# Crystals with the rock-salt structure: maximum zone-centre phonon frequency without LO shift and lattice parameter a

Below are 11 crystals with the rock-salt structure with their maximum zone-centre phonon frequency without LO shift and lattice parameter a, calculated with PET-OMAD-S using UPET 0.3.1.

```
crystal  max. phonon at Γ, no LO shift (cm⁻¹)  a (Å)
LiH                                       541   3.97
HfSi                                      345   5.29
MgSe                                      188   5.45
YTe                                       181   6.07
CaSe                                      179   5.87
MgTe                                      154   5.90
LaTe                                      145   6.39
YBi                                       143   6.24
SrSe                                      135   6.20
BaSe                                      106   6.56
ZnTe                                       85   5.66
```

As a rule, a larger lattice parameter a comes with a lower maximum zone-centre phonon frequency without LO shift here, with some exceptions. LaTe and ZnTe go against this. LaTe has the larger lattice parameter a (6.39 Å against 5.66 Å), yet its maximum zone-centre phonon frequency without LO shift is higher (145 cm⁻¹ against 85 cm⁻¹).